Table of density of states near the Fermi level and mean nearest-neighbour distance for crystals of space group P2 that contain silicon

Listed here are density of states near the Fermi level and mean nearest-neighbour distance for 9 crystals of space group P2 that contain silicon. They were obtained from calculations with GPAW at the r2SCAN level. Not all of these crystals are known to be obtainable, and calculations of this kind cannot settle this. Some exist only on paper.

| crystal | DOS within 0.2 eV of the Fermi level (states/eV per atom) | mean nearest-neighbour distance (Å) |
|---|---|---|
| TiTaWSi6 | 0.32 | 2.5337 |
| TiNbWSi6 | 0.33 | 2.5350 |
| TiNbMoSi6 | 0.31 | 2.5371 |
| TiTaVSi6 | 0.28 | 2.5195 |
| TiTaMoSi6 | 0.30 | 2.5360 |
| ZrTiMoSi6 | 0.25 | 2.5574 |
| ZrTiWSi6 | 0.24 | 2.5553 |
| TiVMoSi6 | 0.36 | 2.5039 |
| HfTiMoSi6 | 0.25 | 2.5546 |

There is a tendency for the density of states near the Fermi level to be lower in crystals whose mean nearest-neighbour distance is larger, with some exceptions. TiNbWSi6 and TiTaVSi6 do not follow this tendency. TiNbWSi6 has the larger mean nearest-neighbour distance (2.5350 Å against 2.5195 Å), but its density of states near the Fermi level (0.33 states/eV per atom) is higher than that of TiTaVSi6 (0.28 states/eV per atom). Along the series TiVMoSi6 2.5039 Å, TiNbMoSi6 2.5371 Å, TiTaMoSi6 2.5360 Å, the mean nearest-neighbour distance rises at some steps and falls at others.